The calculations covered 15 films that contain germanium. They were done in VASP with PBEsol. The table records the mean nearest-neighbour distance, minimum direct gap and surface energy for each.

```
crystal            crystal structure    film  mean nearest-neighbour distance (Å)  minimum direct gap (eV)  surface energy (J/m²)
Ti2GeO6(001)                      C2  17.8 Å                                 1.75                      3.4                   1.56
Ga2SiGeO7(010)                    Cm   8.2 Å                                 1.73                      3.0                   1.05
MgGeO3(001)                     C2/m  12.5 Å                                 1.88                      2.7                   0.69
GeO2(0001)                    P3_121   5.7 Å                                 1.70                      2.1                   1.73
SiGeN2O(010)                      Cm   7.5 Å                                 1.69                      1.7                   1.99
ZnGeN2(010)                   Pna2_1   9.6 Å                                 1.86                      1.7                   1.80
MgGeO2(001)                     Pnma  15.1 Å                                 1.90                      1.6                   0.53
GeS(11-20)                       R3m   3.8 Å                                 2.44                      1.6                   0.23
Al2Ga2GeO8(001)                 C2/m  15.2 Å                                 1.83                      1.5                   1.55
GeSnO4(100)                   Pmn2_1   6.1 Å                                 1.85                      1.3                   1.45
ZrGeO4(010)                     Cmmm  13.4 Å                                 1.93                      1.2                   1.07
Ag2GeS3(100)                  Cmc2_1  11.7 Å                                 2.29                      1.1                   0.16
Mg2Ge(111)              antifluorite  14.7 Å                                 2.72                      0.8                   0.65
GeSn2Te2Se(11-20)               P3m1   6.4 Å                                 2.72                      0.6                   0.42
Mg6SiGe2(001)                   Immm  20.2 Å                                 2.73                      0.3                   0.87
```

Ti2GeO6(001) had the largest minimum direct gap in the table, 3.4 eV. Mg6SiGe2(001) had the smallest, 0.3 eV. Mean nearest-neighbour distance and minimum direct gap tended to move in opposite directions. A larger mean nearest-neighbour distance usually came with a smaller minimum direct gap. An exception appeared with Ti2GeO6(001). Its mean nearest-neighbour distance of 1.75 Å exceeded the 1.69 Å of SiGeN2O(010). Its minimum direct gap of 3.4 eV was nonetheless larger than that of SiGeN2O(010), which was 1.7 eV.